Below are the calculated band gaps of 13 crystals that contain calcium. The calculations used HSE06 as implemented in VASP. The crystal structures used here had been relaxed beforehand with r2SCAN. The mean atomic mass depends only on the formula of a crystal and is therefore not part of the calculated results.

```
crystal      structure  mean atomic mass (u)  band gap (eV)
Ca4ClF7             Pm                 27.40            7.5
CaCl2             Pnma                 36.99            6.7
CaLaScO4          I4mm                 41.13            4.0
CaMgC4            Cmmm                 18.74            3.3
SrCa2P2          P-3m1                 45.94            2.3
CaAlSbO         P6_3mc                 51.20            2.0
CaAlBiO         P6_3mc                 73.01            1.4
Ca2AuN             R3m                 72.78            1.0
Ca12Si3SnO4      Im-3m                 37.39            0.5
CaCuAs           P-62m                 59.52            0.3
CaP6             Pm-3m                 32.27            0.0
CaSi2           rutile                 32.08            0.0
Ca2HgH6         I4/mmm                 31.87            0.0
```

Sorting the crystals by band gap does not bring any clear order into their mean atomic masses.